# Calculated minimum direct gap and surface energy of films with (110) faces

The table lists 7 films with (110) faces with their minimum direct gap and surface energy. We calculate all values with r2SCAN+rVV10 in the unnamed plane-wave code.

| crystal | crystal structure | film | minimum direct gap (eV) | surface energy (J/m²) |
|---|---|---|---|---|
| ScN(110) | zinc blende | 8.6 Å | 2.045 | 1.9 |
| AlWO4(110) | C2/m | 9.7 Å | 1.323 | 1.9 |
| BP(110) | zinc blende | 16.1 Å | 1.725 | 2.3 |
| TiNiGe(110) | half-Heusler | 7.9 Å | 0.227 | 2.6 |
| CaF2(110) | fluorite | 3.8 Å | 6.819 | 0.7 |
| Y2Si2O7(110) | C2/m | 5.4 Å | 4.283 | 1.4 |
| HfNiGe(110) | half-Heusler | 8.2 Å | 0.348 | 2.6 |

As a rule, a larger minimum direct gap comes with a lower surface energy. The rule is a tendency, not a law. An exception is BP(110) against AlWO4(110). Its minimum direct gap is larger (1.725 eV against 1.323 eV), yet its surface energy is higher (2.3 J/m² against 1.9 J/m²).